What follows is a set of 9 crystals of two elements, with the mean nearest-neighbour distance, density of states near the Fermi level and Fermi velocity of each worked out by calculation with r2SCAN in VASP.

```
crystal  structure  mean nearest-neighbour distance (Å)  DOS within 0.2 eV of the Fermi level (states/eV per atom)  mean Fermi velocity (×10⁵ m/s)
TaN       wurtzite                                 1.97                                                        0.2                             2.8
PtB           Cmcm                                 2.00                                                        0.3                             6.0
Sn2O     CdI2 type                                 2.48                                                        0.4                            10.6
W3Mo          R-3m                                 2.73                                                        0.4                             8.3
PtBi2    CdI2 type                                 2.77                                                        0.6                             8.6
PdPt2        P-3m1                                 2.77                                                        1.8                             3.6
AgPt          R-3m                                 2.79                                                        0.4                             8.9
Hf2Cd       I4/mmm                                 3.06                                                        0.6                             3.6
LaAu          Cmcm                                 3.16                                                        0.7                             4.8
```

On the whole, crystals with a larger mean nearest-neighbour distance also have a higher density of states near the Fermi level, though the rule is not strict. One pair that breaks the pattern is Hf2Cd and PdPt2. Although Hf2Cd has a larger mean nearest-neighbour distance (3.06 Å, compared with 2.77 Å for PdPt2), its density of states near the Fermi level is lower (0.6 states/eV per atom, compared with 1.8 states/eV per atom).